### Density and mean nearest-neighbour distance across crystals that contain copper

Ran 8 crystals that contain copper in the unnamed code with PBE. The table lists the resulting density and mean nearest-neighbour distance. Mean atomic mass was taken from the chemical formula. No calculation involved.

| crystal | structure | density (g/cm³) | mean nearest-neighbour distance (Å) | mean atomic mass (u) |
|---|---|---|---|---|
| FeCuC2O6 | R-3 | 4.05 | 1.4651 | 24 |
| CuAsH2O4 | Pna2_1 | 3.27 | 1.3757 | 26 |
| Al3Ga2CuO8 | P1 | 4.74 | 1.8633 | 29 |
| AlCuO2 | R3m | 4.42 | 1.8359 | 31 |
| LiCuS | P4_2/mmc | 3.88 | 2.4244 | 34 |
| Cu2As2O7 | C2 | 4.42 | 1.7449 | 35 |
| LiHf4CuS8 | F-43m | 6.07 | 2.3982 | 74 |
| CuAg2AuSn2 | P-3m1 | 10.04 | 2.9066 | 119 |

Where the mean atomic mass is higher, the mean nearest-neighbour distance is mostly larger as well. Not all pairs follow. For Cu2As2O7, mean atomic mass is 35 u and mean nearest-neighbour distance is 1.7449 Å. For Al3Ga2CuO8, mean atomic mass is 29 u and mean nearest-neighbour distance is 1.8633 Å. So the higher mean atomic mass comes with the smaller mean nearest-neighbour distance here.